# Calculated densities of states near the Fermi level of crystals of three elements

We calculate the densities of states near the Fermi level of 12 crystals of three elements with PBE, using GPAW, and collect the results in the table below. The calculations start from structures relaxed with LDA. The mean atomic mass follows from the formula alone and is not a result of the calculations.

```
crystal	structure	mean atomic mass (u)	DOS within 0.2 eV of the Fermi level (states/eV per atom)
V3CN2	R32	32.14	0.63
ZrTiN2	P-6m2	41.78	0.26
Fe3RhN	Pm-3m	56.89	1.19
Co2IBr3	P-6m2	80.75	1.65
Ga2SbP	Cm	73.05	0.34
Pt3SnS4	Pmmm	104.02	0.17
NbNi4Ge3	Pm	68.20	0.60
Pt3GeS4	Pmmm	98.26	0.19
NaMoSe3	cubic perovskite	71.17	0.71
CdSiAs2	P3m1	72.58	0.37
TiNbO4	P-4m2	34.13	0.70
CoNiSi4	R-3m	38.33	0.17
```

No consistent trend links the mean atomic mass to the density of states near the Fermi level among the crystals listed.